Calculations with HSE06 in VASP 6.6.1 gave the minimum direct gap, electron affinity and ionisation energy of 9 films with (010) faces, which are collected in this table. The geometries used here came from an earlier relaxation with r2SCAN.

| crystal | crystal structure | film | minimum direct gap (eV) | electron affinity (eV) | ionisation energy (eV) |
|---|---|---|---|---|---|
| V2CdO6(010) | C2/m | 3.6 Å | 4.142 | 4.2 | 8.372 |
| ZnCdO2(010) | Cm | 5.1 Å | 2.412 | 4.3 | 6.680 |
| In3Sb2As(010) | Imm2 | 13.5 Å | 0.910 | 4.0 | 4.952 |
| MgZn2CdS4(010) | Cm | 5.9 Å | 3.656 | 3.2 | 6.819 |
| TaVO5(010) | P2_1/m | 5.6 Å | 3.672 | 4.5 | 7.970 |
| In3SbAsP(010) | Imm2 | 8.9 Å | 1.274 | 3.8 | 5.077 |
| Sc2GeTe3Se(010) | Imm2 | 14.5 Å | 0.955 | 3.9 | 4.819 |
| NaCdSb(010) | Pnma | 11.8 Å | 0.770 | 3.5 | 4.246 |
| Al2GaInSb4(010) | Cm | 8.8 Å | 1.647 | 3.8 | 5.131 |

In most cases, a larger minimum direct gap went with a higher ionisation energy. The tendency did not hold for Sc2GeTe3Se(010) and In3Sb2As(010). Sc2GeTe3Se(010) had a minimum direct gap of 0.955 eV and an ionisation energy of 4.819 eV, while In3Sb2As(010) had 0.910 eV and 4.952 eV, so the larger minimum direct gap came with the lower ionisation energy. Of the crystals in the table, V2CdO6(010) had the highest ionisation energy, at 8.372 eV, and NaCdSb(010) the lowest, at 4.246 eV.